**Results for crystals of space group P3m1: elastic constant C33, elastic constant C13 and maximum zone-centre phonon frequency without LO shift**

This table holds elastic constant C33, elastic constant C13 and maximum zone-centre phonon frequency without LO shift of 15 crystals of space group P3m1, all worked out by calculation in GPAW 26.7.0 with PBE+D3(BJ).

```
crystal    C33 (GPa)  C13 (GPa)  max. phonon at Γ, no LO shift (cm⁻¹)
GaInTeSe       38.14         12                                   255
GaIn3Se4       36.74         13                                   259
ZrAsBr         44.01          9                                   261
TiSnSe4        35.39         14                                   271
Ga4Te3Se       37.43         11                                   291
HfPI           47.77          8                                   306
ZrHfSeS3       46.04          9                                   331
ZrTiSe2S2      50.14         13                                   338
LaAlTe3        41.95         18                                   353
ZrPCl          41.52          9                                   358
CuAsPCl        59.27         33                                   361
Al3As2P       152.34         41                                   435
Al3AsP2       161.45         44                                   443
Be2AsI         42.70          5                                   620
ScInO3         79.43         83                                   621
```

The tendency is for the elastic constant C33 to be higher in crystals whose maximum zone-centre phonon frequency without LO shift is higher. ZrPCl and HfPI are an exception. The maximum zone-centre phonon frequency without LO shift of ZrPCl, 358 cm⁻¹, exceeds that of HfPI, 306 cm⁻¹, yet the elastic constant C33 of ZrPCl is lower: 41.52 GPa against 47.77 GPa. Likewise for Be2AsI and ZrTiSe2S2. The maximum zone-centre phonon frequency without LO shift of Be2AsI is higher (620 cm⁻¹ against 338 cm⁻¹), but its elastic constant C33 is lower (42.70 GPa against 50.14 GPa). Among the crystals, the 6 that contain selenium average 291 cm⁻¹ in maximum zone-centre phonon frequency without LO shift. The others average 418 cm⁻¹.